Crystals of four elements: calculated minimum direct gaps

The minimum direct gaps of 19 crystals of four elements are tabulated below. I obtained them from calculations with r2SCAN, carried out in GPAW 26.7.0. Mean atomic mass is fixed by the formula, so it is not a result of these calculations.

```
crystal,structure,mean atomic mass (u),minimum direct gap (eV)
Zn3Hg3Te5Se,P3m1,126,0.21
CuAgC4N6,Amm2,25,2.66
Zr2HfSiO8,Cm,43,4.10
NaLaZr2O6,P4/mmm,44,3.91
La2LuAlO6,P4/mmm,58,1.63
CaMgC2O6,R-3,18,6.20
NaCuH2S2,Pccm,25,2.03
ZnAlSbS,R3m,62,0.27
HfWSi2O8,Imm2,46,0.68
Hf2SiGeO8,I-4m2,49,5.70
YGa3B4O12,R32,27,5.69
MgCdC2S6,R-3,35,1.61
SrC2S2N2,C2/c,29,4.29
AlGa2P2N,I-4m2,40,1.05
KNa2ScF6,Fm-3m,24,6.03
MgZnSi2O6,C2/c,24,4.90
Ba3Zr2HfO9,Cmmm,61,4.04
NbCu3S2O2,Cmm2,47,1.85
ZnHgTeS,Pmm2,106,0.24
```

I see a tendency for the minimum direct gap to run against the mean atomic mass: where the mean atomic mass is higher, the minimum direct gap is mostly smaller. An example against the trend: Hf2SiGeO8 has a higher mean atomic mass than NaCuH2S2, 49 u compared with 25 u, and still a larger minimum direct gap, 5.70 eV compared with 2.03 eV. The same happens with Ba3Zr2HfO9 and AlGa2P2N. Although Ba3Zr2HfO9 has the higher mean atomic mass (61 u versus 40 u), its minimum direct gap is larger: 4.04 eV against 1.05 eV for AlGa2P2N. I find the largest minimum direct gap for CaMgC2O6, 6.20 eV, and the smallest minimum direct gap for Zn3Hg3Te5Se, 0.21 eV.